# Longitudinal speed of sound, Young's modulus and density of crystals that contain scandium

This table reports calculated longitudinal speed of sound, Young's modulus and density for 16 crystals that contain scandium. The calculations used SevenNet-0+D3(BJ) in SevenNet 0.13.0.

\begin{tabular}{lrrrr}
\hline
crystal & structure & longitudinal speed of sound (km/s) & Young's modulus (GPa) & density (g/cm³) \\
\hline
YScTaNbO8 & P2 & 5.532 & 123.2 & 6.005 \\
YSc3Al4In4N12 & P3m1 & 6.878 & 203.8 & 5.982 \\
Sc3InO6 & Pc & 7.433 & 197.5 & 4.935 \\
ScAlInN3 & P3m1 & 7.176 & 222.6 & 5.875 \\
ScTaSiGeO8 & I-4m2 & 7.592 & 230.3 & 5.746 \\
Y2ScAlO6 & C2/m & 7.192 & 179.5 & 5.050 \\
YScInN3 & Cmcm & 6.897 & 224.8 & 6.222 \\
LaY2ScO6 & R3 & 6.321 & 138.7 & 5.215 \\
ScTaGe2O8 & I-4m2 & 7.168 & 211.5 & 6.072 \\
YScInN3 & Cmmm & 7.008 & 233.2 & 6.217 \\
YScN2 & P4/mmm & 8.022 & 261.2 & 5.168 \\
YScTa2O8 & P2 & 5.380 & 137.6 & 6.990 \\
Sc4AlN5 & C2/m & 9.457 & 302.4 & 4.331 \\
YScSiGeO7 & P1 & 6.866 & 131.4 & 4.101 \\
Sc2ZnSe2S2 & Cmm2 & 3.915 & 31.8 & 3.486 \\
ScAlGaN3 & Cc & 7.903 & 181.6 & 4.270 \\
\hline
\end{tabular}

The Young's modulus ranges from 31.8 GPa for Sc2ZnSe2S2 to 302.4 GPa for Sc4AlN5. A higher longitudinal speed of sound generally goes with a higher Young's modulus in this set. ScAlGaN3 and YScInN3 (Cmmm) depart from this tendency. ScAlGaN3 has the higher longitudinal speed of sound (7.903 km/s against 7.008 km/s), yet its Young's modulus (181.6 GPa) is lower than that of YScInN3 (Cmmm) (233.2 GPa).